### Computed maximum zone-centre phonon frequency without LO shift and Debye temperature of crystals of four elements

Calculations with PET-OMAD-S in UPET 0.3.1 supply the maximum zone-centre phonon frequency without LO shift and Debye temperature of 14 crystals of four elements, and the table collects the results. The mean atomic mass given in the table is not a result of the calculations but follows directly from the chemical formula.

| crystal | structure | mean atomic mass (u) | max. phonon at Γ, no LO shift (cm⁻¹) | elastic Debye temperature (K) |
|---|---|---|---|---|
| MgIn4CdSe8 | F-43m | 87.70 | 236 | 158.3 |
| Lu4Sb2AsP | P2/m | 131.16 | 237 | 176.0 |
| YTaGa3Ag3 | P-4m2 | 100.33 | 202 | 266.8 |
| Cd2HgSeS2 | Imm2 | 94.75 | 277 | 178.0 |
| Y2Sc2GaN5 | I4/mmm | 40.75 | 760 | 672.9 |
| Ti2Ta2VC5 | R-3m | 56.86 | 707 | 655.1 |
| Sc4Ga3PN8 | Pm | 33.25 | 736 | 482.5 |
| Al2Ga2SbAs3 | Pm | 67.49 | 354 | 312.4 |
| Nb3V3CN5 | Cm | 42.80 | 803 | 747.3 |
| YSc3Al2N6 | Cm | 30.15 | 707 | 553.3 |
| Y6ScGaN8 | R-3m | 47.51 | 588 | 544.1 |
| HfWSiC | Pmmm | 100.61 | 483 | 370.9 |
| AlGa2InP4 | P-42m | 50.64 | 412 | 373.6 |
| Al2InAs2P | I-4m2 | 58.27 | 396 | 321.6 |

Crystals with a higher Debye temperature tend to have a higher maximum zone-centre phonon frequency without LO shift as well, although this is a tendency rather than a strict rule. Compare YTaGa3Ag3 with Lu4Sb2AsP: YTaGa3Ag3 has the higher Debye temperature, 266.8 K against 176.0 K, while its maximum zone-centre phonon frequency without LO shift of 202 cm⁻¹ is lower than the 237 cm⁻¹ of Lu4Sb2AsP. Nb3V3CN5 stands out with a Debye temperature of 747.3 K, the highest in the table, while the Debye temperature of MgIn4CdSe8, at 158.3 K, is the lowest. A mean Debye temperature of 600.0 K is found for the 5 crystals that contain nitrogen, against 312.5 K for all the rest.